We report here the formation energy and net spin moment per atom of 9 crystals that contain cobalt, each calculated with PBEsol in VASP 6.6.1.

```
crystal             formation energy (eV/atom)  net moment per atom (μB)
InFe3Co2Ir2 (Pmmm)                       0.082                     1.613
MnCo2B (Pnma)                           −0.270                     1.186
CdCo3O4 (Pm)                            −0.691                     1.104
Co2Ni2Cu (Immm)                          0.040                     0.861
Co2CuAg (Cm)                             0.310                     0.798
NbFeCo3Cu3 (P-4m2)                       0.051                     0.565
Ta4Co6CuRu (Cm)                         −0.178                     0.169
CoSi2 (P6/mmm)                           0.220                     0.132
Fe7Co (P-6m2)                            0.005                     0.122
```

In the present data, net spin moment per atom and formation energy vary largely independently of each other. Of all entries, Co2CuAg has the highest formation energy (0.310 eV/atom) and CdCo3O4 the lowest (−0.691 eV/atom).